For 20 crystals that contain scandium, the table lists longitudinal speed of sound, Poisson's ratio and minimum direct gap as calculated at the PBEsol level in Quantum ESPRESSO. Unlike the other columns, the mean atomic mass is fixed by the formula.

```
crystal    structure  longitudinal speed of sound (km/s)  Poisson's ratio  minimum direct gap (eV)  mean atomic mass (u)
Sc3InN4       P4/mmm                                8.35           0.2187                     0.24                    38
ScGaInN3        P3m1                                7.12           0.2778                     1.79                    45
YSc2AlN4        P2/m                                8.98           0.2210                     0.18                    33
Sc2GaN3       I4/mmm                                8.80           0.2196                     0.40                    34
Sc2CdO4       spinel                                6.84           0.3364                     2.82                    38
ScPO4       I4_1/amd                                8.67           0.2828                     4.96                    23
ScAlGa2O6        R-3                                7.96           0.2681                     3.84                    31
YSc2InN4        R-3m                                7.71           0.2414                     1.52                    44
NaScO2          R-3m                                7.71           0.2234                     4.72                    25
YSc2InN4       I-4m2                                7.78           0.2262                     0.69                    44
Sc2AlGaN4     P4/mmm                                9.33           0.2053                     0.72                    30
YSc2InN4        Cmmm                                7.71           0.2425                     0.71                    44
ScAl2InN4        I-4                                7.65           0.3154                     2.75                    34
Ba2ScTaO6      Fm-3m                                6.44           0.2438                     3.11                    60
Y2ScGaN4         R3m                                7.06           0.3113                     1.31                    44
ScAlGa2N4      P-42m                                7.66           0.3157                     2.88                    33
Sc2AsPO8       I-4m2                                8.01           0.2959                     4.09                    27
Sc2InN3        I-4m2                                6.61           0.3578                     1.88                    41
Sc2GaN3        P-3m1                                8.41           0.2695                     1.95                    34
ScAl2GaN4       R-3m                                9.62           0.2135                     2.16                    28
```

Sc2InN3 has the highest Poisson's ratio in the table, at 0.3578, and Sc2AlGaN4 the lowest, at 0.2053. As a rule, a higher Poisson's ratio goes with a lower longitudinal speed of sound here, with some exceptions. ScPO4 goes against this. Its Poisson's ratio is higher than that of NaScO2 (0.2828 against 0.2234), yet its longitudinal speed of sound is higher (8.67 km/s against 7.71 km/s).

These results say nothing about whether each crystal can actually be made. Some of them exist only on paper.